For 10 crystals of space group Pnnm, the static permittivity and band gap were computed at the PBEsol level with the unnamed plane-wave code. The values are given in the table.

\begin{tabular}{lrr}
\hline
crystal & static relative permittivity & band gap (eV) \\
\hline
CN & 6.7 & 3.769 \\
CaF2 & 6.7 & 6.836 \\
CaCl2 & 7.1 & 5.360 \\
CaBr2 & 7.5 & 4.509 \\
CaI2 & 7.8 & 3.339 \\
SiN & 8.5 & 1.518 \\
AlS & 9.0 & 1.753 \\
AlSe & 9.8 & 1.478 \\
GaS & 11.3 & 1.863 \\
GaSe & 12.7 & 1.134 \\
\hline
\end{tabular}

Across the table, the static permittivity mostly decreased where the band gap increased. Against this tendency, the band gap of GaS (1.863 eV) exceeded that of SiN (1.518 eV), while the static permittivity of GaS, at 11.3, was higher than that of SiN, at 8.5. Averaged over the 4 crystals that contain calcium, the band gap was 5.011 eV. The remaining crystals averaged 1.919 eV.